Results for crystals of space group Cm: minimum optical phonon frequency and maximum zone-centre phonon frequency without LO shift

We computed minimum optical phonon frequency and maximum zone-centre phonon frequency without LO shift with PET-MAD-S 1.6+D3(BJ) in UPET for 16 crystals of space group Cm, and the table gives the results. Unlike the other columns, the mean atomic mass needs no calculation, since the formula fixes it.

```
crystal        mean atomic mass (u)  min. optical phonon at Γ (cm⁻¹)  max. phonon at Γ, no LO shift (cm⁻¹)
Sc2GaB3N6                        23                          −101.25                               1232.06
GaB2AsN2                         32                           151.57                                899.79
Al3GaIn2N6                       39                            94.93                                768.33
ScAlInN3                         38                            40.18                                736.25
Sc3AlInN5                        35                           −94.07                                626.88
Zn2BeHg3Se6                     101                            10.90                                478.12
AlIn7S8                          68                            23.03                                401.05
AlGa2Tl3Se3S3                    93                            38.39                                360.37
Zn5PbSe3S3                       72                            16.40                                346.35
Ge2Sn2Se7S                       81                            23.78                                319.36
In4TeSeS2                        91                            36.54                                294.62
Zn6Te5S                          89                            45.61                                289.88
Ga5InTe6                        102                            42.72                                285.98
Hg5PbSe3S3                      129                            10.43                                285.23
HgCdSe2                         118                            22.27                                186.78
InBiSb4Te9                      131                            37.08                                175.82
```

As a rule, crystals with a higher mean atomic mass here have a lower maximum zone-centre phonon frequency without LO shift, though not every pair follows it. The tendency does not hold for Zn2BeHg3Se6 compared with Ge2Sn2Se7S. Although the mean atomic mass of Zn2BeHg3Se6 is higher, at 101 u against 81 u, its maximum zone-centre phonon frequency without LO shift of 478.12 cm⁻¹ is higher than the 319.36 cm⁻¹ of Ge2Sn2Se7S. A quick reading tip for the table: negative entries are imaginary frequencies, and any imaginary frequency tells us this form of the structure is not stable.